The change in volume per atom and distance to the site's neighbours of point defects in crystals that contain bromine

None of the numbers below were measured. The change in volume per atom and distance to the site's neighbours of these 10 point defects in crystals that contain bromine were calculated with r2SCAN+D3(BJ) in VASP.

```
crystal    crystal structure                      defect  change in volume (%)  mean distance to neighbours (Å)
YBr                    P-3m1                      25% La                 3.570                           3.0394
PtPBr                   P3m1  Ge-doped, cell of 27 atoms                -2.245                           2.5241
InBrO                   Pmmn                       25% S                -1.518                           2.5770
NbBr4                   C2/m                    4.17% Te                 1.870                           2.6960
BrF3                  Cmc2_1                      25% Te                 2.067                           1.8960
H6C6Br3N              P2_1/m   I-doped, cell of 32 atoms                 2.191                           2.1003
BiSBr                   Pnma  Hf-doped, cell of 24 atoms                -1.402                           2.6521
Bi2BrClO2               P4mm  Hf-doped, cell of 24 atoms                -0.605                           2.0770
BeBr2                   Ibam                    12.5% Se                -1.927                           2.1998
BiBr3                   C2/m  Pb-doped, cell of 32 atoms                -0.404                           2.8823
```

There is no clear trend linking change in volume per atom and distance to the site's neighbours among these crystals. YBr with 25% La has the largest distance to the site's neighbours in the table, at 3.0394 Å, and BrF3 with 25% Te the smallest, at 1.8960 Å.